Computed volume per atom, formation energy and band gap across crystals that contain cadmium

Below are 13 crystals that contain cadmium with their volume per atom, formation energy and band gap, as calculated using GPAW 26.7.0 with MS2.

```
crystal           volume per atom (Å³)  formation energy (eV/atom)  band gap (eV)
Cd2HgSeS2 (P3m1)                 26.59                      -0.484            0.3
Cd2TeSe (R3m)                    31.28                      -0.474            0.5
Cd2TeSe (P3m1)                   31.30                      -0.472            0.6
Cd4TeSeS2 (Cm)                   28.13                      -0.545            0.8
Cd2TeSe (P-4m2)                  31.27                      -0.477            0.8
ZnCd2Se3 (I-4m2)                 26.39                      -0.593            1.1
Cd2PbSe3 (I-4m2)                 31.80                      -0.440            1.2
ZnCdSeS (R3m)                    23.88                      -0.659            1.5
Ga2CdTe4 (I-4)                   31.97                      -0.357            1.5
AlGaCdTe4 (I-4)                  32.22                      -0.422            1.7
MgCd2SeS2 (P3m1)                 25.51                      -0.901            1.9
MgCdSeS (R3m)                    25.62                      -1.026            2.1
Al2CdTe4 (I-4)                   32.34                      -0.491            2.2
```

Crystals with a larger volume per atom mostly have a higher formation energy as well, though not in every case. Compare Al2CdTe4 with Cd2TeSe (P3m1). The volume per atom of Al2CdTe4 is larger (32.34 Å³ against 31.30 Å³), yet its formation energy (-0.491 eV/atom) is lower than that of Cd2TeSe (P3m1) (-0.472 eV/atom). Another departure from the trend involves MgCdSeS and ZnCdSeS. Although the volume per atom of MgCdSeS is larger (25.62 Å³ versus 23.88 Å³), its formation energy of -1.026 eV/atom is lower than the value of -0.659 eV/atom for ZnCdSeS. Mean volume per atom: 25.95 Å³ for the 5 crystals that contain sulfur, 31.07 Å³ for all others. At the top of the volume per atom range sits Al2CdTe4 with 32.34 Å³. At the bottom is ZnCdSeS with 23.88 Å³.